This table gives density and volume per atom for 7 crystals with the half-Heusler structure that contain fluorine. None of these values are measured. They come from PET-OMat-S calculations carried out in UPET 0.3.1. The mean atomic mass in the table is not a result of the calculations. It follows directly from the formula.

```
crystal  density (g/cm³)  mean atomic mass (u)  volume per atom (Å³)
CaHF                 2.4                  20.0                  13.8
ZnHF                 4.6                  28.5                  10.3
SrHF                 3.5                  35.9                  16.8
ZrNF                 5.8                  41.4                  11.8
BaHF                 4.2                  52.4                  20.9
PbHF                 7.3                  75.7                  17.2
PbClF                6.0                  87.2                  24.1
```

The volume per atom ranges from 10.3 Å³ for ZnHF to 24.1 Å³ for PbClF. Crystals with a larger volume per atom mostly have a higher mean atomic mass as well, though this is a tendency and not a strict rule. Compare CaHF with ZnHF. Although CaHF has the larger volume per atom (13.8 Å³ versus 10.3 Å³), its mean atomic mass of 20.0 u is lower than the 28.5 u of ZnHF.